Crystals that contain oxygen: calculated band gaps

Listed below are 6 crystals that contain oxygen together with their band gaps. These values were obtained from calculations with r2SCAN+D4 performed in the unnamed code. The atomic positions and cell shapes were taken from an earlier relaxation with PBEsol. The mean atomic mass given in the table was not a result of the calculations but followed directly from the chemical formula.

| crystal | structure | mean atomic mass (u) | band gap (eV) |
|---|---|---|---|
| MgZn2Cd2O5 | Cm | 45.99 | 0.93 |
| MgCd4O5 | Cm | 55.39 | 0.55 |
| MgZnCd3O5 | Cm | 50.69 | 0.69 |
| Al2O3 | R-3 | 20.39 | 6.78 |
| Ba8As4H2O | I4/mmm | 94.42 | 0.92 |
| Mg2Zn3CdO6 | P3m1 | 37.76 | 1.94 |

The band gap ranged from 0.55 eV for MgCd4O5 to 6.78 eV for Al2O3. A tendency was apparent for the band gap to be smaller in crystals whose mean atomic mass was higher. This did not hold for Ba8As4H2O and MgCd4O5. The mean atomic mass of Ba8As4H2O, 94.42 u, exceeded that of MgCd4O5, 55.39 u, but the band gap of Ba8As4H2O was larger, at 0.92 eV against 0.55 eV.

The calculations gave no indication of whether every crystal considered could be synthesized. Some were known only as hypothetical structures.